This section collects the Fermi velocity and volume per atom of 14 crystals of two elements. Every value was obtained from r2SCAN+D3(BJ) calculations carried out in the unnamed plane-wave code.

```
crystal  structure  mean Fermi velocity (×10⁵ m/s)  volume per atom (Å³)
TaS2           R3m                           2.691                 19.42
NbS2           R3m                           2.180                 19.44
TiTa          Cmmm                           3.667                 17.23
Cu3Au       I4/mmm                          10.869                 12.76
ThAg2       P6/mmm                           4.638                 22.40
TaS2     CdI2 type                           5.255                 19.34
VS2      CdI2 type                           3.109                 16.85
MoN        WC type                           6.506                  9.97
YCl          P-3m1                           2.041                 27.71
Cu3Sn        Fm-3m                          13.073                 13.74
ScC2        P6/mmm                           6.840                  8.24
NiSe2    CdI2 type                           4.900                 17.88
CuIr          R-3m                           4.026                 12.90
YBr          P-3m1                           2.018                 30.56
```

The two ends of the range in Fermi velocity are marked by Cu3Sn, with 13.073 ×10⁵ m/s, and by YBr, with 2.018 ×10⁵ m/s. Sorting the crystals by volume per atom reveals a general tendency for the Fermi velocity to be lower where the volume per atom is larger. Comparing ThAg2 with VS2 shows a departure from the tendency: ThAg2 has the larger volume per atom (22.40 Å³ versus 16.85 Å³) but the higher Fermi velocity (4.638 ×10⁵ m/s versus 3.109 ×10⁵ m/s). Separating the table into the 3 crystals that contain copper and the rest gives mean values of the Fermi velocity of 9.323 ×10⁵ m/s and 3.986 ×10⁵ m/s respectively.